The table holds outward shift of the neighbours, density of states near the Fermi level and maximum shift of a host atom for 16 point defects in crystals that contain indium. The values come from PBE calculations run in the unnamed plane-wave code.

```
crystal      crystal structure                                                             defect  mean outward shift of neighbours (Å)  DOS within 0.4 eV of the Fermi level (states/eV per atom)  max. shift of a host atom (Å)
Hf3InN4                  Pm-3m                         N vacancy (next to 6 Hf), cell of 31 atoms                                 0.010                                                       0.28                            0.0
ScGa2InSe6               P-3m1               Se vacancy (next to 1 Ga and 3 In), cell of 39 atoms                                −0.359                                                       0.30                            1.7
GaInAg9Bi                 P3m1   Ag vacancy (next to 8 Ag, 1 Bi, 1 Ga and 2 In), cell of 35 atoms                                −0.043                                                       0.33                            0.2
InSbTe3                    P-1                                Sb-on-In antisite, cell of 30 atoms                                −0.051                                                       0.34                            0.4
GaInTe2                 P4/mmm        Ga-on-Te antisite (next to 4 Ga and 2 In), cell of 32 atoms                                −0.194                                                       0.39                            0.4
InPt5Pb                 P4/mmm                 In-on-Pt antisite (12-fold site), cell of 28 atoms                                 0.015                                                       0.41                            0.1
In2Ag                   I4/mcm                                In-on-Ag antisite, cell of 24 atoms                                 0.076                                                       0.41                            0.1
In3Ni2                   P-3m1                         In vacancy (6-fold site), cell of 29 atoms                                 0.074                                                       0.43                            0.2
Sc3Al2InSb6               P4mm                                Al-on-In antisite, cell of 48 atoms                                −0.148                                                       0.43                            0.2
YIn3                Cu3Au type                                 Y-on-In antisite, cell of 32 atoms                                 0.021                                                       0.46                            0.1
MgIn5                    P-62m       Mg-on-In antisite (next to 10 In and 2 Mg), cell of 36 atoms                                −0.028                                                       0.48                            0.2
In2Te3                    Immm                         Te vacancy (site 1 of 4), cell of 29 atoms                                −0.091                                                       0.48                            0.3
La4InGe4Sn                P4/m                                       La vacancy, cell of 29 atoms                                 0.031                                                       0.51                            0.1
La2MgIn9                 P-3m1  Mg-on-In antisite (next to 8 In, 3 La and 1 Mg), cell of 36 atoms                                −0.024                                                       0.52                            0.1
ScNbInC                 P6_3mc                                       Nb vacancy, cell of 31 atoms                                 0.103                                                       0.56                            0.1
Ta6In5                P6_3/mmc                        In vacancy (next to 9 Ta), cell of 43 atoms                                −0.080                                                       0.62                            0.1
```

Of all entries, the Nb vacancy in ScNbInC has the largest outward shift of the neighbours, at 0.103 Å, and the Se vacancy in ScGa2InSe6 the smallest, at −0.359 Å. Outward shift of the neighbours and maximum shift of a host atom tend to move in opposite directions in this table. The In vacancy in In3Ni2 and the In vacancy in Ta6In5 do not fit. The outward shift of the neighbours is larger for the In vacancy in In3Ni2 (0.074 Å against −0.080 Å), while the maximum shift of a host atom of the In vacancy in In3Ni2 is larger (0.2 Å against 0.1 Å). The 3 crystals that contain gallium have a mean outward shift of the neighbours of −0.199 Å, the others one of −0.007 Å.